**Table of volume per atom and formation energy for crystals that contain sulfur**

The table lists volume per atom and formation energy for 7 crystals that contain sulfur, calculated at the PBEsol level with GPAW.

| crystal | volume per atom (Å³) | formation energy (eV/atom) |
|---|---|---|
| Cs2GeCS (P-6m2) | 26.4 | 0.3117 |
| AgBiS2 (R3m) | 26.0 | −0.1237 |
| Cd4TeSeS2 (Cmmm) | 22.1 | −0.3996 |
| KInP2S7 (C2) | 24.7 | −0.5411 |
| CrCuS2 (R3m) | 15.8 | −0.5453 |
| Hf2W2PbS6 (P4/mmm) | 19.3 | −0.7138 |
| KNaNb2S6 (Pmm2) | 22.6 | −0.9522 |

Cs2GeCS has the highest formation energy in the table (0.3117 eV/atom), and KNaNb2S6 has the lowest formation energy (−0.9522 eV/atom). Crystals with a higher formation energy mostly have a larger volume per atom as well, though not without exception. Compare CrCuS2 with KNaNb2S6: the formation energy is −0.5453 eV/atom against −0.9522 eV/atom, while the volume per atom is 15.8 Å³ against 22.6 Å³, so the volume per atom of CrCuS2 is smaller despite its higher formation energy. With formation energies of −0.5411 eV/atom and −0.5453 eV/atom, KInP2S7 and CrCuS2 are almost alike in formation energy, yet their volumes per atom differ clearly: 24.7 Å³ against 15.8 Å³.